## Table: volume per atom, maximum zone-centre phonon frequency without LO shift and minimum optical phonon frequency for crystals of space group Pmmn

For 18 crystals of space group Pmmn, the volume per atom, maximum zone-centre phonon frequency without LO shift and minimum optical phonon frequency were computed with PBEsol in VASP 6.6.1. The table shows them. For completeness: the mean atomic mass is derived from the formula alone.

| crystal | mean atomic mass (u) | volume per atom (Å³) | max. phonon at Γ, no LO shift (cm⁻¹) | min. optical phonon at Γ (cm⁻¹) |
|---|---|---|---|---|
| Au3Pb | 199.5 | 20.5 | 143 | 22 |
| InPtSn | 142.9 | 21.9 | 171 | 44 |
| Pb2SeS | 131.4 | 27.1 | 188 | 28 |
| NiSi | 43.4 | 11.3 | 416 | 179 |
| CaMgO2 | 24.1 | 11.5 | 530 | 115 |
| NaTa3O8 | 57.8 | 14.3 | 991 | 52 |
| PtRu5 | 116.7 | 13.6 | 265 | 81 |
| AlNi | 42.8 | 11.9 | 384 | 70 |
| CaYb | 106.6 | 38.9 | 172 | 19 |
| TiV | 49.4 | 14.7 | 267 | −67 |
| NaMg | 23.6 | 27.1 | 202 | 70 |
| NiPd | 82.6 | 12.6 | 248 | 118 |
| Ru3Sb | 106.2 | 14.8 | 239 | 87 |
| NiPdSi2 | 55.3 | 12.7 | 418 | 97 |
| NiAg5Sn2 | 104.4 | 17.2 | 179 | 37 |
| MgHgO2 | 64.2 | 12.2 | 576 | 45 |
| TiNiSi2 | 40.7 | 13.0 | 439 | 137 |
| CdPbS2 | 95.9 | 22.7 | 252 | −41 |

Of the crystals in the table, NiSi has the highest minimum optical phonon frequency, 179 cm⁻¹, and TiV the lowest minimum optical phonon frequency, −67 cm⁻¹. As a tendency, a higher minimum optical phonon frequency goes with a smaller volume per atom.

Compare NaMg with TiV: minimum optical phonon frequency 70 cm⁻¹ against −67 cm⁻¹, volume per atom 27.1 Å³ against 14.7 Å³. The minimum optical phonon frequency of NaMg is higher, and still its volume per atom is larger. Likewise, the minimum optical phonon frequency of Ru3Sb is higher than that of MgHgO2 (87 cm⁻¹ and 45 cm⁻¹), yet its volume per atom is larger, with 14.8 Å³ for Ru3Sb and 12.2 Å³ for MgHgO2. Averaged over the 3 crystals that contain silicon, the minimum optical phonon frequency is 138 cm⁻¹, against 45 cm⁻¹ for the rest.

One point on the phonon frequencies: the negative values are imaginary frequencies, which means this form of the structure is not stable.